The densities of states near the Fermi level tabulated here were calculated for 11 crystals of three elements. The calculations used rSCAN and were run in GPAW. Note on method: the structures were relaxed with rev-vdW-DF2 ahead of, and independently of, the calculations reported here. The column for mean atomic mass follows from each formula alone and is independent of the calculations.

| crystal | DOS within 0.2 eV of the Fermi level (states/eV per atom) | mean atomic mass (u) |
|---|---|---|
| ReMoTe4 (P-6m2) | 0.310 | 132.1 |
| Re2Te3S (P3m1) | 0.958 | 131.2 |
| ReTeSe (P-6m2) | 0.919 | 130.9 |
| GeSnTe2 (P4mm) | 0.382 | 111.6 |
| TaMoSe4 (P-6m2) | 0.409 | 98.8 |
| InCuAg (I4mm) | 0.248 | 95.4 |
| Zr3Te2Se4 (P-3m1) | 0.168 | 93.9 |
| NbReS4 (P-6m2) | 0.697 | 67.9 |
| SiSeBr2 (C2/m) | 0.235 | 66.7 |
| TaMoO4 (Pm) | 0.293 | 56.8 |
| CdSiS2 (P-6m2) | 0.155 | 51.2 |

Crystals with a higher mean atomic mass tend, on the whole, to have a higher density of states near the Fermi level as well. An exception is ReMoTe4 compared with NbReS4: although the mean atomic mass of ReMoTe4 is higher (132.1 u against 67.9 u), its density of states near the Fermi level is lower (0.310 states/eV per atom against 0.697 states/eV per atom).